## Table of crystals that contain arsenic with computed mean nearest-neighbour distance and density

We computed mean nearest-neighbour distance and density with PBEsol in VASP for 8 crystals that contain arsenic, and the table gives the results.

```
crystal       structure  mean nearest-neighbour distance (Å)  density (g/cm³)
AlIn3As4           Pmmm                                2.822            6.313
Ca3Ag3SbAsP         P-6                                2.790            5.838
AlGa2InBi3As         Cm                                2.630            6.637
In7As3P4            R3m                                2.569            5.141
AlIn5As5P            Pm                                2.560            5.204
Ga3Sb2As5          Imm2                                2.486            5.175
Al6Sb3As2P         P31m                                2.482            3.839
RbSn2As3O12         R-3                                1.810            4.609
```

The density runs from 3.839 g/cm³ for Al6Sb3As2P up to 6.637 g/cm³ for AlGa2InBi3As. On the whole, the mean nearest-neighbour distance follows the density: a crystal with a higher density usually has a larger mean nearest-neighbour distance. The tendency does not hold for AlGa2InBi3As and AlIn3As4. The density is 6.637 g/cm³ for AlGa2InBi3As and 6.313 g/cm³ for AlIn3As4, while the mean nearest-neighbour distance is 2.630 Å and 2.822 Å respectively, so the mean nearest-neighbour distance of AlGa2InBi3As is smaller. A mean density of 5.824 g/cm³ holds for the 4 crystals that contain indium, while the rest average 4.865 g/cm³.